Calculated formation energy and transverse speed of sound of crystals that contain carbon

For 8 crystals that contain carbon, the table shows formation energy and transverse speed of sound. These are results of PBEsol calculations run in the unnamed code.

| crystal | structure | formation energy (eV/atom) | transverse speed of sound (km/s) |
|---|---|---|---|
| Si2C | Cm | 0.2214 | 5.6 |
| Si11C | P3m1 | 0.1644 | 4.9 |
| Si6SnC | Pm | 0.1635 | 4.3 |
| HfTaVC3 | Imm2 | −0.6771 | 4.3 |
| Si3GePb2C6 | P31m | 0.5736 | 4.1 |
| Si2SnC | P31m | 0.3248 | 3.9 |
| Hf4CN3 | I4/mmm | −1.7058 | 3.7 |
| AlWC2 | P3m1 | 0.3538 | 2.9 |

The transverse speed of sound ranges from 2.9 km/s for AlWC2 to 5.6 km/s for Si2C. The transverse speed of sound and the formation energy show no obvious connection here.